Listed below are the density of states near the Fermi level, density, maximum atomic spin moment and degree of spin polarisation near the Fermi level of 13 crystals that contain nickel, as obtained from calculations at the PBEsol level with VASP 6.6.1.

```
crystal                DOS within 0.2 eV of the Fermi level (states/eV per atom)  density (g/cm³)  max. spin moment of an atom (μB)  degree of spin polarisation (%)
GdNi2B2C (I4/mmm)                                                            0.5             7.99                               6.8                            10.93
Fe2Ni2Pd3Pt (Pmm2)                                                           0.9            11.89                               3.1                            57.79
MnNiAs (Pmm2)                                                                0.5             8.26                               2.9                            45.59
FeCoNi2 (Cmmm)                                                               0.8             9.10                               2.6                            60.27
MnNi2Pt3Ru2 (Cmmm)                                                           1.5            15.18                               2.6                             1.60
Co4Ni3W (P-4m2)                                                              0.9            11.34                               1.8                            69.82
CrNiGe (P6_3/mmc)                                                            0.8             8.44                               1.7                             1.75
CoNi3 (Cmmm)                                                                 1.4             9.41                               1.7                            77.46
Fe3Ni2Re3 (Amm2)                                                             0.9            14.61                               1.6                            35.27
Co3NiCu3Hg (P-6m2)                                                           0.9            10.86                               1.5                            57.58
TmNiBi (half-Heusler)                                                        3.3            11.10                               1.5                            88.19
CaCoNiSn2 (I-4m2)                                                            0.7             6.66                               0.8                             8.78
NiCu (WC type)                                                               0.9             9.40                               0.1                            17.04
```

On the whole, a higher density is accompanied by a higher density of states near the Fermi level. One departure from the trend concerns Fe2Ni2Pd3Pt and CoNi3. With 11.89 g/cm³ against 9.41 g/cm³, Fe2Ni2Pd3Pt has the higher density, but its density of states near the Fermi level (0.9 states/eV per atom) is lower than that of CoNi3 (1.4 states/eV per atom). Of all entries, MnNi2Pt3Ru2 has the highest density and CaCoNiSn2 the lowest density, at 15.18 g/cm³ and 6.66 g/cm³ respectively.